# Computed maximum zone-centre phonon frequency without LO shift and mean nearest-neighbour distance for crystals of two elements

The 9 crystals of two elements in the table below were treated with MACE-MPA-0 in MACE, and their calculated maximum zone-centre phonon frequency without LO shift and mean nearest-neighbour distance are listed. Unlike the other columns, the mean atomic mass is obtained from the formula rather than from the calculations.

| crystal | structure | mean atomic mass (u) | max. phonon at Γ, no LO shift (cm⁻¹) | mean nearest-neighbour distance (Å) |
|---|---|---|---|---|
| AuSn3 | Cu3Au type | 138.3 | 94 | 3.283 |
| ScNi | CsCl type | 51.8 | 171 | 2.750 |
| FePt | P4/mmm | 125.5 | 198 | 2.697 |
| TiP | P6_3/mmc | 39.4 | 350 | 2.503 |
| Zr3Ag | Cu3Au type | 95.4 | 177 | 3.113 |
| RhSi | P2_13 | 65.5 | 328 | 2.512 |
| TaCo | CsCl type | 119.9 | 129 | 2.650 |
| Co5Rh | Pmm2 | 66.3 | 269 | 2.483 |
| TiCo3 | Cu3Au type | 56.2 | 282 | 2.546 |

The maximum zone-centre phonon frequency without LO shift broadly decreases as the mean nearest-neighbour distance increases across the table. This tendency is not without exceptions. Zr3Ag has a larger mean nearest-neighbour distance than TaCo (3.113 Å against 2.650 Å), yet its maximum zone-centre phonon frequency without LO shift is higher (177 cm⁻¹ against 129 cm⁻¹). The largest mean nearest-neighbour distance in the table is that of AuSn3 (3.283 Å), and the smallest is that of Co5Rh (2.483 Å).